**Computed density of states near the Fermi level and maximum atomic spin moment for a set of films that contain vanadium**

We compute the density of states near the Fermi level and maximum atomic spin moment of 7 films that contain vanadium with r2SCAN, using the unnamed plane-wave code, and collect the results in the table below.

```
crystal             crystal structure                     film  DOS within 0.2 eV of the Fermi level (states/eV per atom)  max. spin moment of an atom (μB)
Ta5V3Pd(100)                        –   10 Å, V at the surface                                                       1.10                             2.328
VPt3(111)                  Cu3Au type                    6.8 Å                                                       1.07                             1.859
Ta2NbV2Si2Ge2(001)                  –   13 Å, V at the surface                                                       0.74                             1.684
Zr2TiVSi4(100)                      –    8 Å, V at the surface                                                       0.49                             1.891
NbVC2(11-20)                    P-6m2                    5.9 Å                                                       0.47                             0.716
V4SeO7(110)                         –  13 Å, Se at the surface                                                       0.34                             1.199
VO2(110)                            –   13 Å, O at the surface                                                       0.27                             1.086
```

The density of states near the Fermi level and the maximum atomic spin moment follow a common trend: where the density of states near the Fermi level is higher, the maximum atomic spin moment is usually larger too. VPt3(111) and Zr2TiVSi4(100) illustrate a departure: the density of states near the Fermi level is 1.07 states/eV per atom for VPt3(111) and 0.49 states/eV per atom for Zr2TiVSi4(100), but the maximum atomic spin moment of VPt3(111) (1.859 μB) is smaller than that of Zr2TiVSi4(100) (1.891 μB). The density of states near the Fermi level ranges from 0.27 states/eV per atom for VO2(110) to 1.10 states/eV per atom for Ta5V3Pd(100).